The following table reports the formation energy, lattice parameter c and mean nearest-neighbour distance of 8 crystals of space group Cc that contain nitrogen. All values were computed at the PET-MAD-S 1.6 level with UPET 0.3.1.

```
crystal     formation energy (eV/atom)   c (Å)  mean nearest-neighbour distance (Å)
HfSi2N4                        -1.3140  5.6898                                1.757
Si2GeN4                        -0.8451  5.6738                                1.748
Si3Ge2SnN8                     -0.6440  5.8868                                1.766
HfSi3Ge2N8                     -0.9554  5.9240                                1.768
Si5GeN8                        -1.1214  5.6767                                1.734
Ga3P2N                         -0.4356  6.2326                                2.104
GaAl3N4                        -1.4055  5.9278                                1.894
Si3Ge3N8                       -0.7292  5.7703                                1.764
```

There is a tendency for the mean nearest-neighbour distance to increase along with the lattice parameter c: crystals with a larger lattice parameter c mostly have a larger mean nearest-neighbour distance. Not all crystals follow this pattern. The lattice parameter c is larger for Si5GeN8 (5.6767 Å) than for Si2GeN4 (5.6738 Å), whereas the mean nearest-neighbour distance of Si5GeN8 (1.734 Å) is smaller than that of Si2GeN4 (1.748 Å). The largest mean nearest-neighbour distance in the table is that of Ga3P2N, at 2.104 Å, whereas Si5GeN8, at 1.734 Å, has the smallest.